For 8 crystals of four elements, the density, volume per atom and formation energy listed here come from calculations with PBEsol, carried out in VASP 6.6.1. The mean atomic mass does not come from the calculations at all but simply from the composition in the formula.

| crystal | structure | density (g/cm³) | volume per atom (Å³) | formation energy (eV/atom) | mean atomic mass (u) |
|---|---|---|---|---|---|
| TaNbV4N6 | Amm2 | 8.553 | 9.09 | -1.282 | 47 |
| Nb4VRuN6 | P3m1 | 8.379 | 10.04 | -0.905 | 51 |
| Mn4Co4CN | P4/mmm | 7.797 | 10.25 | -0.010 | 48 |
| La3YTe4O4 | C2 | 6.728 | 22.21 | -2.410 | 90 |
| Ga2In4Sb3As3 | C2 | 5.628 | 29.23 | -0.142 | 99 |
| ScGaCu2O4 | P312 | 5.383 | 11.79 | -1.891 | 38 |
| AlGaIn2As4 | Amm2 | 5.121 | 25.37 | -0.268 | 78 |
| SiGeSn2S8 | Cmm2 | 3.957 | 20.79 | -0.214 | 50 |

As a rule, crystals with a larger volume per atom here also have a higher mean atomic mass, though the pattern is not without exceptions. Not every crystal follows suit. Although ScGaCu2O4 exceeds Nb4VRuN6 in volume per atom, with 11.79 Å³ against 10.04 Å³, its mean atomic mass of 38 u is lower than that of Nb4VRuN6, which is 51 u.